## On the effective electron mass, electron affinity and ionisation energy of sheets that contain antimony

Below are effective electron mass, electron affinity and ionisation energy of 6 sheets that contain antimony, all computed with LDA using GPAW 26.7.0. Relaxation of the structures was done earlier with PBE+D3(BJ).

| crystal | form | electron mass (mₑ) | electron affinity (eV) | ionisation energy (eV) |
|---|---|---|---|---|
| Sb4Se3S3 | 2 layers | 0.1 | 5.07 | 5.37 |
| BiSbS3 | 2 layers | 0.2 | 5.30 | 5.89 |
| BiSb5Te6Se3 | 2 layers | 0.1 | 4.48 | 4.89 |
| Sb2S3 | single layer | 0.1 | 5.41 | 6.05 |
| BiSbTe3 | 3 layers | 0.1 | 4.46 | 4.80 |
| Sb6Te8S | single layer | 0.1 | 4.33 | 5.00 |

Broadly, a crystal with a higher ionisation energy also has a larger electron affinity. An exception: Sb6Te8S has the higher ionisation energy (5.00 eV against 4.89 eV for BiSb5Te6Se3) but a smaller electron affinity (4.33 eV against 4.48 eV). Values of ionisation energy run from 4.80 eV (BiSbTe3) up to 6.05 eV (Sb2S3).